Crystals of space group Im-3: lattice parameter a and density

The table covers 9 crystals of space group Im-3. Each row gives lattice parameter a and density as calculated with PET-MAD-S 1.6, using UPET 0.3.1.

| crystal | a (Å) | density (g/cm³) |
|---|---|---|
| LaOs4Bi12 | 9.73 | 12.30 |
| LaOs4Sb12 | 9.36 | 9.56 |
| LaOs4As12 | 8.60 | 9.40 |
| IrSb3 | 9.32 | 9.15 |
| LaOs4P12 | 8.11 | 7.91 |
| RhSb3 | 9.30 | 7.73 |
| CoSb3 | 9.06 | 7.58 |
| LaRu4P12 | 8.09 | 5.73 |
| CoP3 | 7.72 | 4.38 |

- Of all the crystals here, LaOs4Bi12 comes out with the largest lattice parameter a (9.73 Å), while CoP3 has the smallest (7.72 Å).
- Crystals with a higher density mostly have a larger lattice parameter a as well, though not without exception.
- LaOs4As12 and RhSb3 go against this: LaOs4As12 has the higher density (9.40 g/cm³ against 7.73 g/cm³), yet its lattice parameter a is smaller, 8.60 Å against 9.30 Å.
- Take LaOs4P12 8.11 Å, LaOs4As12 8.60 Å, LaOs4Sb12 9.36 Å, LaOs4Bi12 9.73 Å: one element moves down its group, and each step raises the lattice parameter a.